**Calculated minimum direct gap, effective hole mass and mean nearest-neighbour distance of crystals of space group Cm**

For 14 crystals of space group Cm, the table gives the minimum direct gap, effective hole mass and mean nearest-neighbour distance. These are calculated values, obtained with PBEsol in the unnamed plane-wave code.

```
crystal,minimum direct gap (eV),hole mass (mₑ),mean nearest-neighbour distance (Å)
SnPI,0.51,0.6,2.696
AlInBP3,0.60,0.3,2.143
Cd10Se9S,0.50,0.1,2.609
Sc2Pb2Te5,0.96,0.3,2.929
ScGa2B3N6,2.72,1.7,1.664
HfSiC2,0.74,1.4,1.959
AlGa4As4P,0.94,0.1,2.414
Y7AlN8,1.49,0.4,2.152
AlGa7N8,2.14,0.4,1.929
Zn3HgSe4,0.46,0.1,2.466
CaMg3Se4,2.40,0.7,2.590
TaVAl2O8,2.29,3.2,1.801
Na3Y3Se5S,2.27,0.4,2.835
In5BP6,0.57,0.2,2.297
```

If we compare two crystals, the one with the larger minimum direct gap will in most cases also have the larger effective hole mass. Sc2Pb2Te5 and SnPI go against the tendency. Although the minimum direct gap of Sc2Pb2Te5 is larger (0.96 eV versus 0.51 eV), its effective hole mass is smaller than that of SnPI (0.3 mₑ versus 0.6 mₑ).